# Calculated values of gap between filled and empty levels and maximum atomic spin moment for point defects in crystals that contain oxygen

We calculated the gap between filled and empty levels and maximum atomic spin moment of 13 point defects in crystals that contain oxygen with PBEsol+U as implemented in VASP 6.6.1, and the values are collected in the table. Structural relaxation had been carried out beforehand with PBE, and those structures were used without change.

```
crystal,crystal structure,defect,gap between filled and empty levels (eV),max. spin moment of an atom (μB)
PbTiO3,I4/m,25% V,1.932,1.03
Mg4CdO5,I4/m,"Cu-doped, cell of 40 atoms",1.567,0.72
TiV2MoO10,P4mm,10% Cl,1.071,0.83
Mn3O4,I4_1/amd,"Cd-doped, cell of 28 atoms",0.756,4.57
FeH4Cl2O2,C2/m,"Fe vacancy, cell of 35 atoms",0.651,4.27
Zn5CdO6,P3m1,"Cu-doped, cell of 36 atoms",0.379,0.81
BiFeO3,R3c,"Sn-doped, cell of 30 atoms",0.287,4.19
TiMn2SnO6,R3,"Bi-doped, cell of 40 atoms",0.131,4.63
FeBO3,R-3c,"Mg-doped, cell of 40 atoms",0.000,4.27
HfTi3O8,Cmmm,"Nb-doped, cell of 24 atoms",0.000,0.31
VS2O8,R3,"Li interstitial, cell of 34 atoms",0.000,1.68
CaCu2O2,I4_1/amd,25% N,0.000,0.21
MgZnO2,Cmmm,"Mg vacancy, cell of 31 atoms",0.000,0.34
```

Within this table, the maximum atomic spin moment could not be predicted from the gap between filled and empty levels.